Crystals that contain aluminium compared by minimum optical phonon frequency, longitudinal speed of sound and maximum zone-centre phonon frequency without LO shift

WC calculations in GPAW gave the minimum optical phonon frequency, longitudinal speed of sound and maximum zone-centre phonon frequency without LO shift listed here for 8 crystals that contain aluminium.

```
crystal    structure  min. optical phonon at Γ (cm⁻¹)  longitudinal speed of sound (km/s)  max. phonon at Γ, no LO shift (cm⁻¹)
Al3As2P         P3m1                               65                               6.356                                 426.4
AlGaB2As4      P-42m                              103                               6.121                                 604.6
Al3AsP2        I-4m2                              102                               7.035                                 437.1
LaAlGa         P-6m2                               73                               4.983                                 329.7
Al3P2N          P3m1                               87                               8.034                                 665.8
Al2SbAs        P-4m2                               74                               5.159                                 356.1
Al4As3P         Amm2                               71                               6.213                                 400.3
GaAlSb2        P-4m2                               56                               4.379                                 324.4
```

The highest longitudinal speed of sound belongs to Al3P2N (8.034 km/s), the lowest to GaAlSb2 (4.379 km/s). Crystals with a higher longitudinal speed of sound mostly have a higher maximum zone-centre phonon frequency without LO shift as well. The trend fails for Al3As2P against AlGaB2As4. With the higher longitudinal speed of sound (6.356 km/s against 6.121 km/s), Al3As2P has the lower maximum zone-centre phonon frequency without LO shift (426.4 cm⁻¹ against 604.6 cm⁻¹).